Calculations with PBEsol in VASP 6.6.1 were carried out for 10 crystals that contain sodium. The table gives the resulting refractive index, Poisson's ratio and effective electron mass.

```
crystal      structure  long-wavelength refractive index  Poisson's ratio  electron mass (mₑ)
Na2ScH4ClO4     P4/nmm                             1.605            0.318               0.487
Na2SnAs2S6         P-3                             2.689            0.281               0.374
NaLi3Te2         Pn-3m                             2.196            0.270               0.373
NaLiN2O6           R-3                             1.578            0.268               3.008
K2Na3Cl5        I4/mmm                             1.575            0.266               0.419
NaPTeH2O3           Cm                             1.869            0.265               0.524
RbNa3F4          Pm-3m                             1.406            0.265               0.546
NaBr         rock salt                             1.715            0.263               0.307
Na5LiBr2Cl4         C2                             1.661            0.257               0.365
Na3LiH4          Pm-3m                             1.847            0.160               0.641
```

The refractive index and the Poisson's ratio do not appear to be related in any clear way here. Na2ScH4ClO4 shows the highest Poisson's ratio, 0.318, whereas Na3LiH4 shows the lowest, 0.160.